A table of defect formation energy and density of states near the Fermi level for niobium vacancies

The table lists the defect formation energy and density of states near the Fermi level of 10 niobium vacancies, all calculated with PBE+D3(BJ) in VASP 6.6.1.

| crystal | crystal structure | defect | defect formation energy (eV) | DOS within 0.4 eV of the Fermi level (states/eV per atom) |
|---|---|---|---|---|
| TaNbSe2S2 | P-6m2 | Nb vacancy, cell of 23 atoms | 5.9 | 0.631 |
| NbSe2 | P6_3/mmc | Nb vacancy, cell of 23 atoms | 4.3 | 0.592 |
| NbVSe4 | P-6m2 | Nb vacancy, cell of 23 atoms | 4.4 | 0.538 |
| NbWS4 | Pmmn | Nb vacancy, cell of 23 atoms | 6.5 | 0.498 |
| Nb2TeS3 | Pmn2_1 | Nb vacancy (5-fold site), cell of 23 atoms | 4.2 | 0.476 |
| TaNb3S8 | P2/m | Nb vacancy (site 3 of 3), cell of 23 atoms | 5.0 | 0.463 |
| NbS2 | CdI2 type | Nb vacancy, +1% biaxial strain in the (0001) plane, cell of 26 atoms | 4.3 | 0.388 |
| NbWSe3S | P3m1 | Nb vacancy, cell of 23 atoms | 4.8 | 0.315 |
| NbMoS4 | P-6m2 | Nb vacancy, −1.2% biaxial strain in the (0001) plane, cell of 23 atoms | 5.6 | 0.275 |
| NbSnS4 | P3m1 | Nb vacancy, cell of 23 atoms | 4.7 | 0.199 |

The highest density of states near the Fermi level belongs to the Nb vacancy in TaNbSe2S2 (0.631 states/eV per atom) and the lowest to the Nb vacancy in NbSnS4 (0.199 states/eV per atom). In this table, the density of states near the Fermi level and the defect formation energy show no clear relation to each other. Each defect is neutral, and its energy assumes that atoms are exchanged with the pure elements.